## Crystals of space group C2/m: minimum optical phonon frequency and longitudinal speed of sound

This brief covers 10 crystals of space group C2/m. For each, it gives minimum optical phonon frequency and longitudinal speed of sound. The values come from PET-OMat-S calculations run in UPET.

| crystal | min. optical phonon at Γ (cm⁻¹) | longitudinal speed of sound (km/s) |
|---|---|---|
| AgHgPd2 | 83.50 | 3.58 |
| Hf3Co4Ni2Si6 | 87.44 | 5.80 |
| Rh2Ru5 | 126.91 | 6.47 |
| Na3Li2Cl5 | -55.77 | 4.68 |
| NaLiPd6 | 71.10 | 4.19 |
| YScN2 | 107.37 | 8.12 |
| Ag3W5 | 31.13 | 4.08 |
| CaZrAl8 | 63.20 | 5.98 |
| TiMo6 | 114.76 | 6.05 |
| YGaInAs3 | -95.00 | 3.83 |

No crystal here exceeds YScN2 in longitudinal speed of sound, at 8.12 km/s. None falls below AgHgPd2, at 3.58 km/s. The trend is positive. A higher minimum optical phonon frequency usually comes with a higher longitudinal speed of sound. Compare AgHgPd2 with Na3Li2Cl5. The minimum optical phonon frequency of AgHgPd2 is higher, at 83.50 cm⁻¹ against -55.77 cm⁻¹. The longitudinal speed of sound of AgHgPd2 is lower, at 3.58 km/s against 4.68 km/s. This breaks the trend.

The table lists imaginary frequencies as negative values. Any imaginary frequency means this form of the structure is not stable.